Table of work function and density of states near the Fermi level: films that contain tantalum

Using CP2K 2026.2 and rev-vdW-DF2, the work function and density of states near the Fermi level were calculated for 9 films that contain tantalum. The results are tabulated below.

| crystal | crystal structure | film | work function (eV) | DOS within 0.2 eV of the Fermi level (states/eV per atom) |
|---|---|---|---|---|
| Zr2TaN3(10-10) | – | 8 Å, Ta at the surface | 4.032 | 0.3 |
| HfTa2C3(001) | I4/mmm | 13.5 Å | 3.928 | 0.3 |
| Hf2TaC3(001) | Immm | 14.5 Å | 3.571 | 0.3 |
| Hf3Ta2W5C5(11-20) | – | 8 Å, Ta at the surface | 4.107 | 0.6 |
| TaPtWSi2Ge(100) | – | 8 Å, Pt at the surface | 5.057 | 0.7 |
| TiTaNbGe6(001) | – | 14 Å, Ti at the surface | 4.462 | 0.7 |
| TaNb2VRu4(010) | – | 12 Å, V at the surface | 4.904 | 0.9 |
| TiTaNb2Ru4(010) | – | 12 Å, Ti at the surface | 3.883 | 1.1 |
| Hf2Ta3(100) | C2/m | 20.7 Å | 3.551 | 1.3 |

Comparing the density of states near the Fermi level with the work function across the table reveals no consistent pattern. The 4 crystals that contain hafnium have a mean work function of 3.789 eV, compared with 4.468 eV for the others. Among the crystals listed, TaPtWSi2Ge(100) has the largest work function, at 5.057 eV, while Hf2Ta3(100) has the smallest, at 3.551 eV.